Table of Fermi velocity and formation energy for crystals that contain lithium

The table below lists Fermi velocity and formation energy for 12 crystals that contain lithium, all calculated with PBE in Quantum ESPRESSO 7.5.

| crystal | mean Fermi velocity (×10⁵ m/s) | formation energy (eV/atom) |
|---|---|---|
| LiIn2Rh (Heusler) | 8.77 | -0.4177 |
| Li3In (Fm-3m) | 8.38 | -0.2526 |
| Li2AlRu (F-43m) | 5.55 | -0.1629 |
| LiMg (WC type) | 8.43 | -0.0333 |
| Li3Ag (Fm-3m) | 7.60 | -0.1618 |
| LiCd2Ru (Heusler) | 4.38 | 0.0837 |
| LiNiO2 (P4/mmm) | 3.42 | -1.1239 |
| LiNiSn2 (P-3m1) | 7.12 | -0.2242 |
| LiCu (CsCl type) | 8.11 | 0.0105 |
| LiCuSn2 (P-3m1) | 9.31 | -0.1332 |
| LiTiPt2 (Heusler) | 5.28 | -0.8204 |
| Li2LuMg (Heusler) | 3.09 | 0.1016 |

In this set the Fermi velocity is highest for LiCuSn2 (9.31 ×10⁵ m/s) and lowest for Li2LuMg (3.09 ×10⁵ m/s). No clear relation between formation energy and Fermi velocity appears in this table.